For 16 films with (010) faces, ionisation energy, electron affinity and minimum direct gap were calculated with HSE06@PBE using GPAW. The results are listed below. Before the calculations, each structure was relaxed with PBEsol.

| crystal | crystal structure | film | ionisation energy (eV) | electron affinity (eV) | minimum direct gap (eV) |
|---|---|---|---|---|---|
| KCSN(010) | Pbcm | 13.1 Å | 6.640 | 1.35 | 5.375 |
| ZnBe2CdTe3Se(010) | Cm | 4.1 Å | 6.074 | 2.63 | 3.448 |
| BaSnS2(010) | P2_1/c | 12.0 Å | 4.118 | 1.71 | 2.508 |
| AlGa2As3(010) | Imm2 | 6.0 Å | 5.590 | 4.77 | 1.397 |
| GaAl3N4(010) | Cm | 7.8 Å | 6.592 | 2.85 | 3.739 |
| Ge4Te2SeS(010) | Cm | 8.0 Å | 4.889 | 3.84 | 1.177 |
| Si4GeSn(010) | Imm2 | 6.0 Å, H-capped | 4.930 | 3.17 | 1.758 |
| MgZnO2(010) | Cm | 4.9 Å | 7.052 | 3.18 | 3.896 |
| MgZn2O3(010) | Imm2 | 9.7 Å | 7.664 | 4.17 | 3.526 |
| Sn3PbO8(010) | Cmmm | 10.3 Å | 8.420 | 7.03 | 1.474 |
| CaZrS3(010) | Pnma | 7.4 Å | 5.946 | 3.57 | 2.372 |
| PbSO3(010) | P2_1/m | 5.3 Å | 6.953 | 2.56 | 4.522 |
| Y2HfGeO7(010) | Cm | 13.9 Å | 6.942 | 1.63 | 5.375 |
| Sr2CN2Cl2(010) | C2/m | 4.2 Å | 6.016 | 1.70 | 4.371 |
| MgSnO2(010) | P2_1/m | 7.1 Å | 5.326 | 2.59 | 2.740 |
| Bi2Se3(010) | Pnma | 6.2 Å | 5.333 | 3.61 | 1.862 |

Sn3PbO8(010) has the largest electron affinity, 7.03 eV, and KCSN(010) the smallest, 1.35 eV. Crystals with a larger electron affinity mostly have a smaller minimum direct gap. Compare MgZnO2(010) and BaSnS2(010): MgZnO2(010) has the larger electron affinity (3.18 eV, 1.71 eV), yet its minimum direct gap of 3.896 eV is larger than that of BaSnS2(010), 2.508 eV. MgZn2O3(010) and Si4GeSn(010) also break the tendency. MgZn2O3(010) has the larger electron affinity of the two, 4.17 eV against 3.17 eV, but its minimum direct gap of 3.526 eV is larger than the 1.758 eV of Si4GeSn(010). With almost equal electron affinity (1.71 eV, 1.70 eV), BaSnS2(010) and Sr2CN2Cl2(010) still differ in minimum direct gap, at 2.508 eV and 4.371 eV.